Calculated gap between filled and empty levels and substitution energy of point defects in crystals that contain calcium

Calculated values of gap between filled and empty levels and substitution energy follow for 8 point defects in crystals that contain calcium. Method: PBE. Program: CP2K.

```
crystal    crystal structure                                                               defect  gap between filled and empty levels (eV)  substitution energy (eV)
CaPdBr6                  R-3                                           Ir-doped, cell of 32 atoms                                      0.00                       0.0
CaCdF4                P4/mmm                                            Y-doped, cell of 24 atoms                                      0.00                      −5.5
CaB6                   Pm-3m                                           Sr-doped, cell of 56 atoms                                      0.02                      −0.2
Ca2HN                  P-3m1                                            C-doped, cell of 36 atoms                                      0.36                       4.2
CaSnO3      cubic perovskite                                           Sr-doped, cell of 40 atoms                                      0.85                      −0.5
SrCaTi2O6              I-42m                                           Ba-doped, cell of 40 atoms                                      2.09                       0.6
CsCaCl3                 Cmmm  Cd-doped, −1.5% biaxial strain in the (110) plane, cell of 30 atoms                                      4.22                       4.1
CaMgF4                P4/mmm                                           Si-doped, cell of 24 atoms                                      4.44                       6.9
```

As a rule, though with exceptions, a crystal with a higher substitution energy here also has a larger gap between filled and empty levels. Not every pair follows the tendency. Ir-doped CaPdBr6 has a higher substitution energy than Sr-doped CaSnO3 (0.0 eV and −0.5 eV), but its gap between filled and empty levels is smaller (0.00 eV and 0.85 eV). The energies refer to neutral defects and to exchange of atoms with the pure elements.